### Crystals with the Heusler structure, calculated mean nearest-neighbour distance and Fermi velocity

Table lists 11 crystals with the Heusler structure with mean nearest-neighbour distance and Fermi velocity, calculated with PBEsol in Quantum ESPRESSO.

\begin{tabular}{lrr}
\hline
crystal & mean nearest-neighbour distance (Å) & mean Fermi velocity (×10⁵ m/s) \\
\hline
CoAg2Sn & 2.7758 & 2.5 \\
TiPd2Ir & 2.6764 & 2.7 \\
Co2PdGe & 2.5147 & 2.7 \\
ScGaNi2 & 2.5788 & 4.8 \\
CaZn2Ag & 2.8704 & 6.5 \\
YTlAu2 & 3.0109 & 8.8 \\
LiAl2Ni & 2.5241 & 9.4 \\
LiAl2Pt & 2.6125 & 10.0 \\
LiGa2Pd & 2.6316 & 10.7 \\
LiAl2Pd & 2.6176 & 10.8 \\
Mg2CdAu & 2.8857 & 12.9 \\
\hline
\end{tabular}

Mg2CdAu has the highest Fermi velocity in the table, 12.9 ×10⁵ m/s. CoAg2Sn has the lowest, 2.5 ×10⁵ m/s. Checked Fermi velocity against mean nearest-neighbour distance: no clear connection in these data. Mean Fermi velocity: 10.2 ×10⁵ m/s for the 4 crystals that contain lithium, 5.8 ×10⁵ m/s for the others. LiAl2Ni 9.4 ×10⁵ m/s, LiAl2Pd 10.8 ×10⁵ m/s, LiAl2Pt 10.0 ×10⁵ m/s. No steady trend in Fermi velocity down the group.